# Screening of crystals of space group P-6 that contain selenium by density and lattice parameter a

We ran PBE calculations in VASP 6.6.1 for 9 crystals of space group P-6 that contain selenium. The table gives the resulting density and lattice parameter a for each of them.

| crystal | density (g/cm³) | a (Å) |
|---|---|---|
| CaCuGeSe3 | 4.76 | 6.667 |
| CaZnGeSe3 | 4.53 | 6.911 |
| CaCdGeSe3 | 4.70 | 7.045 |
| CaHgPbSe3 | 5.17 | 7.494 |
| Ba2CuSe3 | 3.93 | 7.566 |
| BaHgPbSe3 | 5.05 | 7.623 |
| Ca2Hg2SeC | 7.04 | 7.627 |
| HgW6SiSe6 | 10.09 | 8.685 |
| CdW6PbSe6 | 9.89 | 9.018 |

At the top of the range, the lattice parameter a of CdW6PbSe6 is largest, at 9.018 Å. At the bottom sits CaCuGeSe3, with 6.667 Å. There is a general tendency for a larger lattice parameter a to come with a higher density, with some exceptions. An exception to this trend shows up with CaCuGeSe3 and Ba2CuSe3. Although CaCuGeSe3 has the higher density of the two (4.76 g/cm³ against 3.93 g/cm³), its lattice parameter a is smaller, at 6.667 Å against 7.566 Å. Of all the crystals, 3 contain germanium. Their mean lattice parameter a is 6.874 Å, against 8.002 Å for the remaining ones.